The formation energy and band gap of 18 crystals that contain oxygen were computed at the PBEsol level with Quantum ESPRESSO 7.5. The table below collects the results. Mean atomic masses were taken from the formulas and did not come from the calculations.

```
crystal,formation energy (eV/atom),band gap (eV),mean atomic mass (u)
HfWO4 (Cmmm),-2.57,0.0,71
Zn4SO3 (P3m1),-1.21,0.0,43
Ba2SrTi3O9 (Cm),-3.23,2.1,43
LaHfNO2 (Pmma),-2.83,1.3,73
K2TaNbO6 (Pm),-2.69,1.9,45
YGaCu2O4 (Imm2),-1.82,1.2,44
Ti3SbO2 (P-3m1),-1.71,0.0,50
Cd2Os2O7 (Fd-3m),-1.11,0.0,65
Mg4GeSnSe4O4 (Cm),-1.42,0.4,48
Mg2Zn3O5 (I-4m2),-1.94,1.4,32
VPb2SbO6 (Amm2),-1.53,0.0,68
Hf2SiGeO8 (Pm),-2.84,2.6,49
Na2MnO3 (C2/m),-1.76,1.3,25
Na2FeO3 (Cmc2_1),-1.47,0.2,25
BaPdO2 (P4/mmm),-1.61,0.0,69
SrHfAl2O6 (R32),-3.11,3.8,42
Si2GeSnO8 (C2),-2.18,3.4,31
LaTa3Pb3O12 (R3m),-2.48,3.0,79
```

The calculated formation energy was highest for Cd2Os2O7 (-1.11 eV/atom) and lowest for Ba2SrTi3O9 (-3.23 eV/atom). As a tendency, the band gap was smaller for crystals with a higher formation energy. Na2MnO3 was an exception when compared with HfWO4. Its formation energy was higher, -1.76 eV/atom against -2.57 eV/atom, and yet its band gap was larger, 1.3 eV against 0.0 eV. The 4 crystals that contain hafnium had a mean formation energy of -2.84 eV/atom, the others one of -1.87 eV/atom.